# Data set of Fermi velocity and phonon-limited resistivity at 300 K for crystals that contain vanadium

The table below contains 9 crystals that contain vanadium. For each of them it gives the Fermi velocity and phonon-limited resistivity at 300 K, which were calculated with r2SCAN using the unnamed plane-wave code.

| crystal | structure | mean Fermi velocity (×10⁵ m/s) | resistivity from phonons at 300 K (μΩ cm) |
|---|---|---|---|
| VAs | NiAs type | 2.06 | 39 |
| V2AlC | R3m | 3.32 | 19 |
| TaVC2 | R3m | 3.75 | 27 |
| V3W | Fm-3m | 4.45 | 15 |
| VW | Cmmm | 4.97 | 9 |
| VRe | CsCl type | 5.27 | 11 |
| NbVMo2 | F-43m | 6.25 | 6 |
| ZrVB2 | P4/mmm | 6.61 | 11 |
| VMo | CsCl type | 6.68 | 6 |

Looking at the phonon-limited resistivity at 300 K and the Fermi velocity side by side, one tends to fall as the other rises. ZrVB2 and VW go against this tendency. The phonon-limited resistivity at 300 K of ZrVB2 (11 μΩ cm) is higher than that of VW (9 μΩ cm), yet its Fermi velocity (6.61 ×10⁵ m/s) is higher than the Fermi velocity of VW (4.97 ×10⁵ m/s). Of all crystals in the table, VMo has the highest Fermi velocity (6.68 ×10⁵ m/s) and VAs the lowest (2.06 ×10⁵ m/s).